Values of elastic constant C12, volume per atom and elastic constant C44 are given for 17 crystals of space group Fm-3m. All were calculated with PET-OMat-S in UPET.

| crystal | C12 (GPa) | volume per atom (Å³) | C44 (GPa) |
|---|---|---|---|
| AgAu7 | 124 | 17.92 | 16.0 |
| MnFePt6 | 171 | 15.02 | 100.7 |
| CoWPb2O6 | 116 | 13.21 | 60.4 |
| Sr2VSbO6 | 120 | 13.04 | 81.3 |
| Li3Zn | 21 | 16.34 | 17.2 |
| NbW7C8 | 203 | 10.60 | 140.9 |
| AuPt7 | 219 | 15.84 | 68.0 |
| InAg6Sn | 71 | 19.21 | 24.5 |
| AgMo3 | 186 | 16.22 | 5.3 |
| Sr2FeSO6 | 110 | 11.28 | 85.1 |
| Ca2NiMoO6 | 91 | 11.98 | 58.9 |
| CoSnF6 | 26 | 16.52 | 16.7 |
| Sr2GaBiO6 | 78 | 13.74 | 67.9 |
| Cu7Au | 127 | 12.67 | 65.3 |
| ZrVF6 | 9 | 17.71 | 12.2 |
| Cu7Pd | 123 | 12.34 | 74.0 |
| WMoO6 | 38 | 14.12 | 67.7 |

Where the elastic constant C44 is higher, the volume per atom is mostly smaller. Against the trend, MnFePt6, although its elastic constant C44 (100.7 GPa) is higher than that of Ca2NiMoO6 (58.9 GPa), has a volume per atom of 15.02 Å³, which is larger than the 11.98 Å³ of Ca2NiMoO6. Elastic constant C44: 24.5 GPa (InAg6Sn) against 5.3 GPa (AgMo3). Volume per atom: 19.21 Å³ (InAg6Sn) against 16.22 Å³ (AgMo3). Here too the elastic constant C44 of InAg6Sn is higher and its volume per atom is larger, contrary to the tendency.